## Maximum shift of a host atom, maximum gap near the Fermi level, outward shift of the neighbours and defect formation energy for point defects in crystals that contain silicon

The table holds calculated maximum shift of a host atom, maximum gap near the Fermi level, outward shift of the neighbours and defect formation energy. It covers 13 point defects in crystals that contain silicon. The method is PBEsol, and the program is GPAW.

<table>
<tr><th>crystal</th><th>crystal structure</th><th>defect</th><th>max. shift of a host atom (Å)</th><th>max. gap near the Fermi level (eV)</th><th>mean outward shift of neighbours (Å)</th><th>defect formation energy (eV)</th></tr>
<tr><td>NaAlSi2O6</td><td>C2/c</td><td>Al vacancy, cell of 39 atoms</td><td>0.27</td><td>5.12</td><td>0.2</td><td>13.44</td></tr>
<tr><td>SiO2</td><td>P1</td><td>O vacancy (site 1 of 8), cell of 23 atoms</td><td>0.31</td><td>4.72</td><td>-0.2</td><td>1.34</td></tr>
<tr><td>Mg2SiGeN4</td><td>Pc</td><td>Si-on-Ge antisite, cell of 32 atoms</td><td>0.11</td><td>3.40</td><td>-0.1</td><td>-2.26</td></tr>
<tr><td>SiC</td><td>wurtzite</td><td>Si-on-C antisite, cell of 36 atoms</td><td>0.27</td><td>1.44</td><td>0.3</td><td>4.67</td></tr>
<tr><td>Si3N4</td><td>P31c</td><td>N vacancy (site 3 of 4), cell of 27 atoms</td><td>0.23</td><td>1.22</td><td>-0.1</td><td>3.19</td></tr>
<tr><td>SiGe5N8</td><td>Pm</td><td>N vacancy (site 6 of 8), cell of 27 atoms</td><td>0.15</td><td>1.08</td><td>-0.1</td><td>2.48</td></tr>
<tr><td>ZrSiC2</td><td>R3m</td><td>Zr-on-Si antisite, cell of 28 atoms</td><td>0.22</td><td>0.82</td><td>0.2</td><td>-0.36</td></tr>
<tr><td>Si4SnC5</td><td>I-4</td><td>Sn-on-C antisite (next to 4 Si), cell of 40 atoms</td><td>0.40</td><td>0.67</td><td>0.4</td><td>6.08</td></tr>
<tr><td>Si5Ge</td><td>Imm2</td><td>Si-on-Ge antisite, cell of 30 atoms</td><td>0.04</td><td>0.56</td><td>0.0</td><td>0.01</td></tr>
<tr><td>TiSiC2</td><td>P3m1</td><td>Si-on-C antisite (next to 3 Si and 1 Ti), cell of 36 atoms</td><td>0.63</td><td>0.42</td><td>0.3</td><td>1.74</td></tr>
<tr><td>SiGe</td><td>Imm2</td><td>Si-on-Ge antisite (next to 3 Ge and 1 Si), cell of 32 atoms</td><td>0.04</td><td>0.39</td><td>0.0</td><td>0.06</td></tr>
<tr><td>Si5Ge6Sn</td><td>Cm</td><td>Sn-on-Ge antisite (site 5 of 6), cell of 36 atoms</td><td>0.13</td><td>0.27</td><td>0.1</td><td>0.29</td></tr>
<tr><td>SiGe3</td><td>P3m1</td><td>Si-on-Ge antisite (site 6 of 6), cell of 32 atoms</td><td>0.04</td><td>0.23</td><td>0.0</td><td>0.08</td></tr>
</table>

The defect formation energy ranges from -2.26 eV for the Si-on-Ge antisite in Mg2SiGeN4 to 13.44 eV for the Al vacancy in NaAlSi2O6. A higher defect formation energy tends to go with a larger maximum shift of a host atom. The Al vacancy in NaAlSi2O6 and the Si-on-C antisite in TiSiC2 run against this tendency. The defect formation energy of the Al vacancy in NaAlSi2O6 is higher, at 13.44 eV against 1.74 eV. Yet its maximum shift of a host atom is smaller, at 0.27 Å against 0.63 Å.

Only neutral defects are included. The reservoir for exchanged atoms is the pure elements.